On the Fermi velocity and density of states near the Fermi level of crystals of two elements

The table below lists the Fermi velocity and density of states near the Fermi level of 12 crystals of two elements, which I calculated with PBEsol+SOC in Elk. The crystal structures had been relaxed beforehand with a different method, PBE. One column differs from the others: the mean atomic mass is given by the formula, not by the calculations.

```
crystal,structure,mean Fermi velocity (×10⁵ m/s),DOS within 0.2 eV of the Fermi level (states/eV per atom),mean atomic mass (u)
TiRh,CsCl type,3.427,1.4,75.4
NiMo,P4/mmm,3.897,1.1,77.3
VN,rock salt,4.310,0.9,32.5
LaTe,rock salt,6.040,0.7,133.3
TaP,rock salt,6.896,0.7,106.0
WS3,ReO3 type,5.180,0.7,70.0
TiGe,P4/nmm,4.275,0.6,60.2
InSe,rock salt,8.117,0.5,96.9
InS,rock salt,7.504,0.5,73.4
InTe,rock salt,9.183,0.5,121.2
TiN,rock salt,7.097,0.4,30.9
ZnCu,CsCl type,13.336,0.3,64.5
```

Where the Fermi velocity is higher, the density of states near the Fermi level is mostly lower. Compare LaTe and TiGe. The Fermi velocity is 6.040 ×10⁵ m/s for LaTe and 4.275 ×10⁵ m/s for TiGe, the density of states near the Fermi level 0.7 states/eV per atom and 0.6 states/eV per atom. Here the crystal with the higher Fermi velocity has the higher density of states near the Fermi level, contrary to the trend. If we sort the table by Fermi velocity, TiRh comes at one end with 3.427 ×10⁵ m/s and ZnCu at the other with 13.336 ×10⁵ m/s.